Calculated distance to the site's neighbours, change in volume per atom and gap between filled and empty levels for point defects in crystals that contain oxygen

The data cover 6 point defects in crystals that contain oxygen. For each one the table gives the distance to the site's neighbours, change in volume per atom and gap between filled and empty levels. We calculated them with r2SCAN, using VASP.

| crystal | crystal structure | defect | mean distance to neighbours (Å) | change in volume (%) | gap between filled and empty levels (eV) |
|---|---|---|---|---|---|
| MgCdC2O6 | R-3 | Ca-doped, cell of 40 atoms | 2.284 | 3.998 | 4.2 |
| AlBO3 | R-3c | Si-doped, cell of 40 atoms | 1.636 | 2.464 | 1.9 |
| ZnO | wurtzite | Ca-doped, cell of 36 atoms | 2.199 | 2.169 | 1.4 |
| ZrHfO4 | Pc | 12.5% N | 2.260 | 1.740 | 0.8 |
| MoPO5 | P4/n | 5% N | 1.658 | 0.790 | 0.6 |
| BiVO4 | I4_1/amd | Ti-doped, cell of 36 atoms | 1.820 | -0.447 | 0.0 |

The order by change in volume per atom and the order by gap between filled and empty levels are identical in this table. The gap between filled and empty levels is largest for Ca-doped MgCdC2O6 and smallest for Ti-doped BiVO4. The values are 4.2 eV and 0.0 eV.